## Maximum atomic spin moment and gap between filled and empty levels of point defects in crystals that contain sulfur

Here you find 6 point defects in crystals that contain sulfur with their maximum atomic spin moment and gap between filled and empty levels, all calculated with PBEsol0 using VASP. All calculations start from structures relaxed with another method, PBE.

```json
[
  {"crystal": "Cd2HgS3", "crystal structure": "Imm2", "defect": "Sb-doped, cell of 30 atoms", "max. spin moment of an atom (μB)": 0.2, "gap between filled and empty levels (eV)": 1.102},
  {"crystal": "AlInHgSe2S2", "crystal structure": "C2", "defect": "Ag-doped, cell of 35 atoms", "max. spin moment of an atom (μB)": 0.2, "gap between filled and empty levels (eV)": 1.218},
  {"crystal": "MgCd2S3", "crystal structure": "I-4m2", "defect": "As-doped, cell of 30 atoms", "max. spin moment of an atom (μB)": 0.3, "gap between filled and empty levels (eV)": 1.415},
  {"crystal": "Li4SeS", "crystal structure": "R-3m", "defect": "N-doped, cell of 24 atoms", "max. spin moment of an atom (μB)": 0.6, "gap between filled and empty levels (eV)": 1.587},
  {"crystal": "Sn2SeS3", "crystal structure": "Ima2", "defect": "Fe-doped, cell of 24 atoms", "max. spin moment of an atom (μB)": 2.5, "gap between filled and empty levels (eV)": 1.711},
  {"crystal": "KCrP2S7", "crystal structure": "C2", "defect": "14.3% As", "max. spin moment of an atom (μB)": 3.1, "gap between filled and empty levels (eV)": 2.483}
]
```

As a rule, where the maximum atomic spin moment is larger, the gap between filled and empty levels is larger too.